This section looks at 10 crystals of space group Pmma. For each of them, the mean nearest-neighbour distance, maximum atomic spin moment and density were calculated with PBEsol, using VASP 6.6.1.

| crystal | mean nearest-neighbour distance (Å) | max. spin moment of an atom (μB) | density (g/cm³) |
|---|---|---|---|
| TiCu | 2.612 | 0.2 | 6.76 |
| TiNbCo4 | 2.448 | 0.1 | 8.73 |
| NbVO4 | 1.859 | 1.5 | 3.27 |
| ZrAlFe4 | 2.463 | 1.7 | 7.35 |
| CrFeTe2 | 2.680 | 2.8 | 7.87 |
| Fe2CoNi | 2.466 | 2.5 | 8.86 |
| BaSrRu2O6 | 2.100 | 1.1 | 7.08 |
| FeNi2Au | 2.444 | 3.0 | 12.35 |
| Fe2CoPd | 2.434 | 2.8 | 9.49 |
| FeCoNi2 | 2.450 | 2.7 | 9.13 |

The maximum atomic spin moment ranges from 0.1 μB for TiNbCo4 up to 3.0 μB for FeNi2Au. There is a general tendency for the maximum atomic spin moment and the density to rise together, so a larger maximum atomic spin moment usually comes with a higher density. NbVO4 departs from this tendency: its maximum atomic spin moment is larger than that of TiNbCo4 (1.5 μB against 0.1 μB), yet its density is lower (3.27 g/cm³ against 8.73 g/cm³). A mean maximum atomic spin moment of 2.6 μB is found for the 6 crystals that contain iron, while the other crystals have a mean of 0.7 μB.